### Calculated densities of states near the Fermi level of crystals with the rutile structure

Quantum ESPRESSO calculations at the AM05 level were carried out for 6 crystals with the rutile structure, and the resulting densities of states near the Fermi level are tabulated below. All crystal structures had first been relaxed with PBEsol before the values were calculated. Mean atomic masses are obtained from the formulas alone and were not calculated.

| crystal | mean atomic mass (u) | DOS within 0.2 eV of the Fermi level (states/eV per atom) |
|---|---|---|
| RuO2 | 44.36 | 0.56 |
| VO2 | 27.65 | 0.54 |
| NbS2 | 52.34 | 0.50 |
| NbO2 | 41.63 | 0.50 |
| Hf2N | 123.66 | 0.42 |
| WO2 | 71.95 | 0.25 |

Of all entries, the density of states near the Fermi level is highest for RuO2 (0.56 states/eV per atom) and lowest for WO2 (0.25 states/eV per atom). Crystals with a higher mean atomic mass tend to have a lower density of states near the Fermi level. An exception is formed by RuO2 and VO2: the mean atomic mass of RuO2 (44.36 u) is higher than that of VO2 (27.65 u), yet its density of states near the Fermi level (0.56 states/eV per atom) is higher than that of VO2 (0.54 states/eV per atom).